**Calculated distance to the site's neighbours and change in volume per atom for point defects in crystals that contain oxygen**

Listed here are the distance to the site's neighbours and change in volume per atom of 10 point defects in crystals that contain oxygen. All values were obtained from PBEsol calculations run in Quantum ESPRESSO 7.5.

<table>
<tr><th>crystal</th><th>crystal structure</th><th>defect</th><th>mean distance to neighbours (Å)</th><th>change in volume (%)</th></tr>
<tr><td>ZrGeO4</td><td>I4_1/a</td><td>25% Si</td><td>1.67</td><td>−1.436</td></tr>
<tr><td>Ba2MnMoO6</td><td>Fm-3m</td><td>4.17% N</td><td>1.87</td><td>0.959</td></tr>
<tr><td>CdO</td><td>zinc blende</td><td>Ga-doped, cell of 32 atoms</td><td>1.88</td><td>−2.048</td></tr>
<tr><td>SiO2</td><td>rutile</td><td>12.5% F</td><td>1.99</td><td>11.120</td></tr>
<tr><td>RuO2</td><td>P4_2/mnm</td><td>F-doped, cell of 24 atoms</td><td>2.08</td><td>0.936</td></tr>
<tr><td>Ga3InCu4O8</td><td>P-3m1</td><td>12.5% Cl</td><td>2.09</td><td>6.770</td></tr>
<tr><td>Ba3Ti2O7</td><td>Fmm2</td><td>H-doped, cell of 24 atoms</td><td>2.17</td><td>0.002</td></tr>
<tr><td>CaTiO3</td><td>Pnma</td><td>S-doped, cell of 40 atoms</td><td>2.27</td><td>3.901</td></tr>
<tr><td>Hf2CO</td><td>R-3m</td><td>25% S</td><td>2.43</td><td>4.676</td></tr>
<tr><td>Al6O</td><td>R-3m</td><td>12.5% Cl</td><td>2.70</td><td>−0.476</td></tr>
</table>

In terms of distance to the site's neighbours, Al6O with 12.5% Cl comes out on top with 2.70 Å, and ZrGeO4 with 25% Si at the bottom with 1.67 Å. No consistent tendency linking distance to the site's neighbours to change in volume per atom can be made out from these data. F-doped RuO2 and Ga3InCu4O8 with 12.5% Cl have almost the same distance to the site's neighbours (2.08 Å and 2.09 Å), but clearly differ in change in volume per atom (0.936 % and 6.770 %).